Calculated volume per atom, formation energy and density for crystals of space group Amm2

For 21 crystals of space group Amm2, I give the volume per atom, formation energy and density below. These are calculated values, obtained with PBE as implemented in Quantum ESPRESSO. Unlike the other columns, the mean atomic mass follows from the formula alone.

```
crystal      volume per atom (Å³)  formation energy (eV/atom)  mean atomic mass (u)  density (g/cm³)
CaZn3S4                     23.78                       -1.02                    46             3.18
Na2Au2TeSe                  26.31                       -0.52                   108             6.80
NbAlPb2O6                   12.64                       -2.11                    63             8.28
K4Li2AsP                    29.81                       -0.43                    35             1.92
ScNbGe2O6                   14.03                       -2.22                    38             4.49
Ga4SbP3                     23.04                       -0.30                    62             4.45
Ba2TiSnO6                   14.11                       -2.63                    54             6.32
CaZn3Te4                    34.71                       -0.62                    93             4.47
Ba2ZrTiO6                   14.43                       -3.19                    51             5.87
Ba2SrTi3O9                  13.08                       -3.11                    43             5.50
CsLiTa2O6                   13.61                       -2.51                    60             7.29
CaZn3Se4                    27.66                       -0.90                    69             4.14
Ti2TaPd3Ge3                 15.92                       -0.58                    90             9.43
BaCaZr2O6                   14.76                       -3.22                    46             5.13
ZrTi3S5O3                   17.97                       -1.83                    37             3.41
Co5Ir                       11.61                        0.02                    81            11.61
In3B5C                      13.07                        0.43                    46             5.80
YNbSi4                      17.30                       -0.49                    49             4.70
W3MoC4                      10.50                       -0.20                    87            13.75
Zr2HfAl3Ni3                 15.96                       -0.65                    69             7.14
BaCu2PbO4                   16.14                       -1.19                    67             6.89
```

Of all entries, W3MoC4 shows the highest density, 13.75 g/cm³. At the other end is K4Li2AsP, with 1.92 g/cm³. Where the volume per atom is larger, the density is usually lower.

Compare Na2Au2TeSe with ScNbGe2O6: Na2Au2TeSe has the larger volume per atom (26.31 Å³ versus 14.03 Å³), but a density (6.80 g/cm³) that is higher than that of ScNbGe2O6 (4.49 g/cm³). Na2Au2TeSe is the denser crystal despite its larger volume per atom. The reason is its mean atomic mass, 108 u compared with 38 u for ScNbGe2O6, which more than offsets the extra volume.

Caveat: calculations of this kind say nothing about whether all of these crystals can be made, and some have only been described on paper.